Calculated values of Young's modulus, mean nearest-neighbour distance and formation energy follow for 11 crystals of four elements. Method: PBE. Program: GPAW.

```
crystal     structure  Young's modulus (GPa)  mean nearest-neighbour distance (Å)  formation energy (eV/atom)
WMoSi2Ge2        P4mm                    369                                2.645                       -0.20
LuYP2O8         I-4m2                    165                                1.688                       -2.95
AlIn2As2P          Cm                     81                                2.485                       -0.34
ZrTiPb2O6        Amm2                     60                                2.021                       -2.38
LiGaAsI           R3m                     41                                2.579                       -0.68
Cd4TeSe2S        P3m1                     39                                2.660                       -0.57
Cd4Te2SeS          Pm                     38                                2.668                       -0.52
CsSnICl2       P4/mmm                     23                                3.119                       -1.34
NaCaLaBr6        P312                     23                                2.959                       -2.01
NaAgBrCl          R3m                     12                                2.850                       -1.08
Cs2InAgBr6      Fm-3m                     11                                2.995                       -1.25
```

WMoSi2Ge2 has the highest Young's modulus in the table, at 369 GPa. Cs2InAgBr6 has the lowest, at 11 GPa. The trend is negative. Crystals whose Young's modulus is higher usually show a smaller mean nearest-neighbour distance. WMoSi2Ge2 and ZrTiPb2O6 do not fit. With 369 GPa against 60 GPa, WMoSi2Ge2 has the higher Young's modulus. Its mean nearest-neighbour distance, 2.645 Å, is nonetheless larger than that of ZrTiPb2O6, 2.021 Å.